**Band gap and lattice parameter a across crystals of space group C2/m**

Below are 8 crystals of space group C2/m with their band gap and lattice parameter a, each calculated with HSE06+D3(BJ) using the unnamed plane-wave code.

| crystal | band gap (eV) | a (Å) |
|---|---|---|
| H4C9N2O | 2.9 | 10.45 |
| TeH4C9N2 | 0.0 | 11.25 |
| Ga2SeS4 | 2.3 | 11.69 |
| Ga2S5 | 2.1 | 11.71 |
| Ga2Se2S3 | 1.6 | 11.94 |
| Nb2O5 | 3.8 | 12.79 |
| GaS | 2.6 | 15.65 |
| GaSe | 2.1 | 16.19 |

The band gap does not follow the lattice parameter a in any clear way here.